# Computed defect formation energy, outward shift of the neighbours and maximum shift of a host atom of germanium vacancies

The table below lists the defect formation energy, outward shift of the neighbours and maximum shift of a host atom of 11 germanium vacancies, all calculated with PBEsol in VASP 6.6.1.

```
crystal     crystal structure                                      defect  defect formation energy (eV)  mean outward shift of neighbours (Å)  max. shift of a host atom (Å)
Mg2Ge            antifluorite                Ge vacancy, cell of 23 atoms                          1.50                                   0.0                           0.05
Ti2Pt2SiGe                R3m                Ge vacancy, cell of 23 atoms                          4.00                                   0.0                           0.06
Hf3Ge2                 P4/mbm                Ge vacancy, cell of 29 atoms                          3.47                                   0.0                           0.07
MoSiGe                   I4mm                Ge vacancy, cell of 26 atoms                          2.75                                   0.0                           0.18
Sr2Cu2SiGe               Pmm2                Ge vacancy, cell of 23 atoms                          1.67                                   0.2                           0.19
Ge2SnS3                  P3m1  Ge vacancy (site 2 of 2), cell of 23 atoms                          0.41                                   0.1                           0.25
Mg2GeSnN4                  Pc                Ge vacancy, cell of 31 atoms                          9.91                                   0.2                           0.27
MgGeO3                    R-3                Ge vacancy, cell of 39 atoms                         11.32                                   0.2                           0.30
MgZnGe2O6                  R3  Ge vacancy (site 1 of 2), cell of 39 atoms                         10.63                                   0.2                           0.32
GeO2                 P4_12_12                Ge vacancy, cell of 23 atoms                         11.43                                  -0.4                           0.73
Ge2SnN4                  Imma  Ge vacancy (6-fold site), cell of 27 atoms                          5.38                                   0.5                           0.78
```

The highest defect formation energy in the table belongs to the Ge vacancy in GeO2, at 11.43 eV, and the lowest to the Ge vacancy in Ge2SnS3, at 0.41 eV. On the whole, crystals with a larger maximum shift of a host atom also have a higher defect formation energy, though the pattern is not without exceptions.

The Ge vacancy in Ge2SnS3 does not fit this tendency: its maximum shift of a host atom is larger than that of the Ge vacancy in Ti2Pt2SiGe (0.25 Å against 0.06 Å), yet its defect formation energy is lower (0.41 eV against 4.00 eV). A second exception concerns the Ge vacancy in Ge2SnN4 and the Ge vacancy in MgGeO3. The Ge vacancy in Ge2SnN4 has the larger maximum shift of a host atom, 0.78 Å against 0.30 Å, yet its defect formation energy is lower than that of the Ge vacancy in MgGeO3, 5.38 eV against 11.32 eV. The mean defect formation energy is 11.13 eV for the 3 crystals that contain oxygen and 3.64 eV for all the others.